## Crystals of space group Cmm2 that contain arsenic: mean nearest-neighbour distance and lattice parameter c

The table below lists the mean nearest-neighbour distance and lattice parameter c of 6 crystals of space group Cmm2 that contain arsenic, as calculated with GFN1-xTB in tblite 0.8.0.

<table>
<tr><th>crystal</th><th>mean nearest-neighbour distance (Å)</th><th>c (Å)</th></tr>
<tr><td>In4As3P</td><td>2.60</td><td>6.05</td></tr>
<tr><td>Ga2In2AsP3</td><td>2.46</td><td>5.80</td></tr>
<tr><td>Al2Ga2SbAs3</td><td>2.46</td><td>5.74</td></tr>
<tr><td>Al2In2AsP3</td><td>2.43</td><td>5.68</td></tr>
<tr><td>AlGa3As2P2</td><td>2.42</td><td>5.66</td></tr>
<tr><td>B2AsN</td><td>1.59</td><td>5.14</td></tr>
</table>

The lattice parameter c ranges from 5.14 Å for B2AsN to 6.05 Å for In4As3P. On the whole, crystals with a larger mean nearest-neighbour distance also have a larger lattice parameter c.